What follows are calculated lattice parameter a and density for 11 crystals of space group P3m1 that contain carbon. I did the calculations in the chgnet package at the CHGNet 0.3.0 level. Unlike the other columns, the mean atomic mass needs no calculation. The formula determines it.

| crystal | a (Å) | mean atomic mass (u) | density (g/cm³) |
|---|---|---|---|
| SiC | 3.095 | 20 | 3.171 |
| Si5GeC6 | 3.120 | 24 | 3.669 |
| Si3GeC4 | 3.125 | 26 | 3.835 |
| Si2GeC | 3.278 | 35 | 4.014 |
| Si3GeSnC3 | 3.310 | 39 | 4.630 |
| ZrVCN | 3.009 | 42 | 6.384 |
| Ti3WCN3 | 2.927 | 48 | 7.822 |
| Zr3TaAl2C2 | 3.279 | 67 | 6.695 |
| GeSn4C3 | 3.635 | 73 | 6.357 |
| Hf5NbC3N3 | 3.231 | 89 | 12.308 |
| ZrWC | 3.170 | 96 | 11.001 |

Hf5NbC3N3 comes out on top in density at 12.308 g/cm³, while SiC sits at the bottom with 3.171 g/cm³. Where the density is higher, the mean atomic mass is mostly higher as well. Compare Ti3WCN3 with GeSn4C3. The density of Ti3WCN3 is 7.822 g/cm³, that of GeSn4C3 6.357 g/cm³, but the mean atomic mass of Ti3WCN3, 48 u, is lower than that of GeSn4C3, 73 u. GeSn4C3 has the heavier atoms, yet it is less dense than Ti3WCN3. This comes from the larger volume per atom, 19.05 Å³ compared with 10.12 Å³. Split by whether they contain silicon, the crystals give mean densities of 3.864 g/cm³ (those 5) and 8.428 g/cm³ (the rest). The mean atomic mass of ZrVCN is 42 u and that of GeSn4C3 is 73 u, even though their densities are nearly equal (6.384 g/cm³ and 6.357 g/cm³).

Whether all these crystals can be made is not something these calculations reveal, and some of them exist only on paper.